# Ionisation energy, effective hole mass, electron affinity and in-plane Young's modulus of single layers from calculation

Calculated ionisation energy, effective hole mass, electron affinity and in-plane Young's modulus of 6 single layers are collected in the table. All values were obtained with r2SCAN in GPAW.

| crystal | ionisation energy (eV) | hole mass (mₑ) | electron affinity (eV) | in-plane Young's modulus (N/m) |
|---|---|---|---|---|
| Ga2SeS | 6.22 | 3.00 | 3.6 | 82.48 |
| PbCl2 | 7.58 | 1.81 | 4.1 | 16.41 |
| ScTeCl | 7.27 | 1.65 | 4.9 | 41.97 |
| GaInTe2 | 5.57 | 2.73 | 3.8 | 53.61 |
| PbBr2 | 7.26 | 2.16 | 4.1 | 14.89 |
| InBr | 5.38 | 0.73 | 2.5 | 11.08 |

Where the in-plane Young's modulus is higher, the effective hole mass is usually larger too. ScTeCl departs from this trend. Its in-plane Young's modulus is higher than that of PbBr2 (41.97 N/m against 14.89 N/m), yet its effective hole mass is smaller (1.65 mₑ against 2.16 mₑ). The effective hole mass spans from 0.73 mₑ for InBr to 3.00 mₑ for Ga2SeS.